## Calculated minimum direct gaps of crystals that contain sodium

We report the minimum direct gaps of 12 crystals that contain sodium, calculated at the LDA level with FLEUR. The structures used here come from relaxations with r2SCAN. The mean atomic mass is not a calculated result but follows from the formula.

| crystal | minimum direct gap (eV) | mean atomic mass (u) |
|---|---|---|
| BaNa2SiSe4 (I-42m) | 2.1 | 65.91 |
| Cs2NaSbCl6 (Fm-3m) | 3.1 | 62.33 |
| Cs2NaYCl6 (Fm-3m) | 4.9 | 59.04 |
| NaTaN2 (R-3m) | 1.8 | 57.99 |
| NaSbO3 (P4/mbm) | 1.8 | 38.55 |
| Na3YCl6 (P2_1/c) | 5.0 | 37.06 |
| Na3YCl6 (R-3) | 5.2 | 37.06 |
| NaNbO3 (P4mm) | 2.6 | 32.78 |
| KNa2CuO2 (I4mm) | 1.9 | 30.10 |
| Na2MoO4 (spinel) | 4.4 | 29.42 |
| Na2NbVO6 (Fm-3m) | 0.5 | 28.58 |
| NaF (rock salt) | 6.1 | 20.99 |

Within this table, mean atomic mass gives little indication of minimum direct gap. The largest minimum direct gap in the table belongs to NaF (6.1 eV), the smallest to Na2NbVO6 (0.5 eV). Among the 3 crystals that contain yttrium, the mean minimum direct gap is 5.0 eV. For all others it is 2.7 eV. For Cs2NaYCl6 and NaTaN2, the mean atomic masses almost coincide at 59.04 u and 57.99 u, while the minimum direct gaps are 4.9 eV and 1.8 eV.